Calculations with PBEsol in GPAW gave the effective electron mass, effective hole mass and band gap of 6 crystals of four elements. These values are collected in the table. The mean atomic mass is not a calculated result. It follows from the formula.

| crystal | electron mass (mₑ) | hole mass (mₑ) | band gap (eV) | mean atomic mass (u) |
|---|---|---|---|---|
| MgSc2SnO6 (P-6m2) | 0.625 | 1.20 | 1.311 | 32.89 |
| Li3NbTe3S (R3m) | 1.385 | 0.93 | 1.436 | 66.07 |
| CsCdBrCl2 (P4/mmm) | 0.209 | 0.49 | 1.219 | 79.22 |
| LiBeAgS2 (I-4m2) | 0.201 | 0.49 | 1.516 | 37.59 |
| Al3In3As4P2 (Cm) | 0.072 | 0.16 | 0.879 | 65.59 |
| Al3Ga2InSb6 (Cm) | 0.040 | 0.09 | 0.379 | 88.81 |

Where the band gap is larger, the effective hole mass is mostly larger too. Check LiBeAgS2 and MgSc2SnO6 for yourself. LiBeAgS2 has the larger band gap (1.516 eV, against 1.311 eV for MgSc2SnO6), yet its effective hole mass (0.49 mₑ) is smaller than that of MgSc2SnO6 (1.20 mₑ). For LiBeAgS2, the band gap is 1.516 eV. No other crystal here reaches that. At the other end stands Al3Ga2InSb6, with 0.379 eV. Calculations of this kind do not show whether all these crystals can be made. Some exist only on paper.